Computed density, band gap and mean nearest-neighbour distance for crystals of space group P4/mmm

The table lists the density, band gap and mean nearest-neighbour distance of 7 crystals of space group P4/mmm, calculated with PBE+D3(BJ) in CP2K 2026.2. The listed mean atomic mass derives from composition alone, not from the calculations.

```
crystal  density (g/cm³)  mean atomic mass (u)  band gap (eV)  mean nearest-neighbour distance (Å)
InSn                7.18                 116.8          0.000                               3.2845
AlAuO2              8.45                  64.0          0.000                               2.0142
Rb2ClF              3.00                  56.3          4.672                               3.1452
Al2AsP              3.93                  40.0          0.000                               2.5642
K2ClF               2.10                  33.2          5.104                               2.9719
Na2ClF              2.30                  25.1          5.232                               2.6162
Li2ClF              2.25                  17.1          6.785                               2.2875
```

In most cases, the larger the band gap, the lower the mean atomic mass. Exceptions exist. One is Rb2ClF, whose band gap of 4.672 eV is larger than the 0.000 eV of Al2AsP, while its mean atomic mass of 56.3 u is higher than the 40.0 u of Al2AsP. Grouping the crystals by whether they contain chlorine gives a mean band gap of 5.448 eV for the 4 that do and 0.000 eV for the others.